All 10 crystals of the CdI2 type in the table were run with PET-OMat-S in UPET, and the columns give longitudinal speed of sound, minimum optical phonon frequency, lattice parameter c and elastic constant C11.

| crystal | longitudinal speed of sound (km/s) | min. optical phonon at Γ (cm⁻¹) | c (Å) | C11 (GPa) |
|---|---|---|---|---|
| LiAg2 | 3.3 | 53 | 6.86 | 98 |
| LiCu2 | 4.5 | 81 | 6.37 | 150 |
| Nb2Ge | 5.0 | 122 | 5.79 | 216 |
| VCo2 | 5.2 | 67 | 6.17 | 249 |
| CoCu2 | 5.2 | 101 | 6.30 | 273 |
| Co2Cu | 5.6 | 104 | 6.18 | 314 |
| CoNi2 | 6.0 | 121 | 6.09 | 357 |
| Ni2Rh | 5.9 | 114 | 6.21 | 377 |
| TaRe2 | 4.8 | 130 | 2.80 | 457 |
| NiRu2 | 6.1 | 109 | 6.37 | 462 |

By and large, the longitudinal speed of sound is higher for crystals whose elastic constant C11 is higher. Not every crystal follows the trend. For TaRe2 the elastic constant C11 is 457 GPa, higher than the 314 GPa of Co2Cu, and still its longitudinal speed of sound (4.8 km/s) is lower than that of Co2Cu (5.6 km/s). If you take the 3 crystals that contain nickel, their elastic constant C11 averages 399 GPa, while the rest come to 251 GPa. Between TaRe2 and NiRu2 there is little difference in elastic constant C11 (457 GPa vs. 462 GPa), but a clear one in longitudinal speed of sound (4.8 km/s vs. 6.1 km/s).